This table covers 10 films with (110) faces. Its columns hold the mean nearest-neighbour distance and surface energy, which we obtain from PET-OMAD-S calculations in UPET.

| crystal | crystal structure | film | mean nearest-neighbour distance (Å) | surface energy (J/m²) |
|---|---|---|---|---|
| NaBi(110) | P4/mmm | 4.8 Å | 3.2190 | 0.3 |
| ZnSnP2(110) | I-42d | 6.0 Å | 2.3712 | 0.8 |
| ZnF2(110) | rutile | 13.6 Å | 1.9905 | 0.5 |
| Ti2Pd(110) | I4/mmm | 6.6 Å | 2.6456 | 2.0 |
| Mg4CdAg5(110) | P4/mmm | 9.5 Å | 2.8124 | 0.9 |
| Hf2ZnRe(110) | Heusler | 6.9 Å | 2.7551 | 2.0 |
| AlIr(110) | CsCl type | 10.6 Å | 2.5419 | 2.1 |
| ScPO4(110) | I4_1/amd | 9.4 Å | 1.6456 | 0.9 |
| InIrBi(110) | half-Heusler | 9.1 Å | 2.7216 | 0.8 |
| ZrPtSi(110) | half-Heusler | 6.5 Å | 2.5178 | 2.1 |

Knowing the surface energy of a crystal in this table tells us little about its mean nearest-neighbour distance. We find the largest mean nearest-neighbour distance for NaBi(110), at 3.2190 Å, and the smallest mean nearest-neighbour distance for ScPO4(110), at 1.6456 Å.